# Computed values of volume per atom and density for crystals that contain arsenic

The table lists the volume per atom and density of 9 crystals that contain arsenic, as calculated with PET-OMat-S in UPET. The mean atomic masses are obtained from the formulas, not from the calculations.

| crystal | volume per atom (Å³) | density (g/cm³) | mean atomic mass (u) |
|---|---|---|---|
| MnGaFeAs (P2_1) | 13.33 | 7.952 | 64 |
| GaAlAs2 (R-3m) | 19.24 | 5.319 | 62 |
| AlInB10As12 (Cm) | 15.82 | 5.024 | 48 |
| InBAsP (Pmm2) | 19.31 | 4.978 | 58 |
| AlIn4As3P2 (I-4m2) | 27.03 | 4.748 | 77 |
| Al6AsN5 (P31m) | 12.18 | 3.487 | 26 |
| Na3MnAsCO7 (P2_1/m) | 13.16 | 3.133 | 25 |
| Al7As4P3 (C2) | 22.33 | 3.088 | 42 |
| Li3As (Fm-3m) | 14.35 | 2.771 | 24 |

The mean atomic mass broadly follows the density: where the density is higher, the mean atomic mass is mostly higher too. An exception is found in GaAlAs2 and AlIn4As3P2: although the density of GaAlAs2 is higher (5.319 g/cm³ against 4.748 g/cm³), its mean atomic mass is lower than that of AlIn4As3P2 (62 u against 77 u). The lower density of AlIn4As3P2 compared with GaAlAs2 arises because its atoms occupy more room (27.03 Å³ against 19.24 Å³ per atom). This outweighs their greater mass. Among these crystals, the density of MnGaFeAs is the highest, at 7.952 g/cm³. That of Li3As is the lowest, at 2.771 g/cm³.